Lattice parameter c, density, minimum direct gap and mean nearest-neighbour distance of crystals of space group I4/mcm that contain oxygen

We report here the lattice parameter c, density, minimum direct gap and mean nearest-neighbour distance of 8 crystals of space group I4/mcm that contain oxygen, each calculated with vdW-DF-cx in SIESTA 5.4.2.

| crystal | c (Å) | density (g/cm³) | minimum direct gap (eV) | mean nearest-neighbour distance (Å) |
|---|---|---|---|---|
| LuAlO3 | 7.411 | 8.357 | 3.9 | 1.9567 |
| YAlO3 | 7.468 | 5.368 | 3.6 | 1.9713 |
| LaAlO3 | 7.620 | 6.491 | 3.6 | 2.0349 |
| LaLuO3 | 8.434 | 8.317 | 2.3 | 2.2205 |
| LuYO3 | 8.245 | 7.554 | 2.0 | 2.1807 |
| LuScO3 | 8.053 | 6.785 | 0.8 | 2.1456 |
| AlInO3 | 7.279 | 6.244 | 0.7 | 1.9532 |
| AlGaO3 | 6.884 | 5.045 | 0.4 | 1.8970 |

Of all entries, LaLuO3 has the largest lattice parameter c (8.434 Å) and AlGaO3 the smallest (6.884 Å). When ranked by mean nearest-neighbour distance, the crystals appear in precisely the order they take when ranked by lattice parameter c.